We ran LDA calculations in SIESTA for 13 crystals that contain hafnium and report their effective hole mass and band gap in the following table. The geometries used here come from an earlier relaxation with r2SCAN+D3(BJ). No calculation was needed for the mean atomic mass, which is given by the formula.

| crystal | hole mass (mₑ) | band gap (eV) | mean atomic mass (u) |
|---|---|---|---|
| Hf3Se5S (P31m) | 0.31 | 0.53 | 106.93 |
| ZrHf4Se10 (C2/m) | 0.49 | 0.40 | 106.33 |
| ZrHf3Se8 (P-1) | 0.28 | 0.36 | 104.87 |
| Hf2Se3S (Pm) | 0.25 | 0.45 | 104.33 |
| Hf4TeSe3S4 (P1) | 0.27 | 0.35 | 100.56 |
| ZrHf2Se5S (Cm) | 0.54 | 0.43 | 97.24 |
| HfSn4Se10 (P-3m1) | 0.73 | 0.46 | 96.20 |
| ZrHf2Se4S2 (Cm) | 0.27 | 0.50 | 92.02 |
| ZrHf4S10 (C2/m) | 0.74 | 0.81 | 75.05 |
| Zr2Hf3SeS9 (Cm) | 0.69 | 0.64 | 72.36 |
| Zr4HfPtS12 (C2/m) | 0.90 | 0.79 | 62.40 |
| Zr2HfS6 (P-31m) | 0.74 | 0.76 | 61.48 |
| ZrHfTiS6 (R3) | 0.63 | 0.40 | 56.66 |

The band gap ranges from 0.35 eV for Hf4TeSe3S4 to 0.81 eV for ZrHf4S10. The band gap and the effective hole mass broadly follow each other in this table: where one is larger, the other is mostly larger. Against the tendency, the effective hole mass of ZrHf2Se4S2 is smaller than that of ZrHfTiS6 (0.27 mₑ against 0.63 mₑ), even though ZrHf2Se4S2 has the larger band gap (0.50 eV against 0.40 eV). Splitting the table helps here: 9 crystals contain selenium, with a mean band gap of 0.46 eV, while the other crystals average 0.69 eV.

A band gap from LDA is usually smaller than the measured one.